### The change in volume per atom and distance to the site's neighbours of point defects in crystals that contain indium compared

The change in volume per atom and distance to the site's neighbours of 17 point defects in crystals that contain indium were calculated with PBE+D3(BJ) in GPAW, and the results are collected in the following table.

```
crystal      crystal structure                                            defect  change in volume (%)  mean distance to neighbours (Å)
GaInS2                   P-3m1                                            25% As                  2.52                           2.4290
GaInTe2                  P-6m2                                          12.5% Pb                  1.72                           2.9288
GaInSe2                  P-6m2                                            25% Ge                  1.35                           2.5257
Ga3InSe4                  P3m1  6.25% Sb, −1% biaxial strain in the (0001) plane                  1.24                           2.8318
Ga2In6Se5S3                 Pm                                            10% Br                  1.07                           2.7758
GaInTeSe                  P3m1                         I-doped, cell of 32 atoms                  0.56                           2.8497
Ga3InTe2Se2               P3m1                        Ge-doped, cell of 32 atoms                  0.32                           2.5868
GaIn3TeSe3                P3m1                        Al-doped, cell of 32 atoms                 −0.06                           2.5413
InSe                  P6_3/mmc                        As-doped, cell of 32 atoms                 −0.37                           2.5969
In2SeS                  P6_3mc                        Cd-doped, cell of 32 atoms                 −0.39                           2.6576
In4TeSe2S                 P3m1                                           12.5% P                 −0.60                           2.5213
Ga3InTeSe3                P3m1                        Ge-doped, cell of 32 atoms                 −0.80                           2.6258
In2Te5                  Cmc2_1                                            25% Sn                 −0.89                           3.0059
In2BiF                  P4/nmm                                            25% Se                 −1.15                           2.9083
InBrO                     Pmmn                                             25% S                 −2.43                           2.5781
Ga4In4Se7S                P3m1                                            25% Zn                 −2.55                           2.4097
GaInAsN                   Pmm2     25% Si, −2% biaxial strain in the (100) plane                 −2.58                           2.4229
```

The distance to the site's neighbours does not follow the change in volume per atom in any obvious way here. Of all the crystals in the table, In2Te5 with 25% Sn has the largest distance to the site's neighbours, 3.0059 Å, and Ga4In4Se7S with 25% Zn the smallest, 2.4097 Å.